## Formation energy, lattice parameter c and volume per atom of crystals of space group Ccce

Using SIESTA 5.4.2 with PBE, we computed the formation energy, lattice parameter c and volume per atom of 6 crystals of space group Ccce. The table summarizes the results.

| crystal | formation energy (eV/atom) | c (Å) | volume per atom (Å³) |
|---|---|---|---|
| Al4Co | -0.0594 | 5.49 | 16.625 |
| Al4Pd | -0.2231 | 5.50 | 17.719 |
| Al4Pt | -0.3611 | 5.57 | 17.885 |
| In4Cu | 0.0462 | 6.37 | 24.341 |
| In4Pd | -0.1774 | 6.40 | 24.969 |
| In4Ag | 0.0215 | 6.54 | 26.446 |

Sorted by volume per atom, the crystals fall in exactly the same order as sorted by lattice parameter c. The largest lattice parameter c in the table belongs to In4Ag (6.54 Å), the smallest to Al4Co (5.49 Å).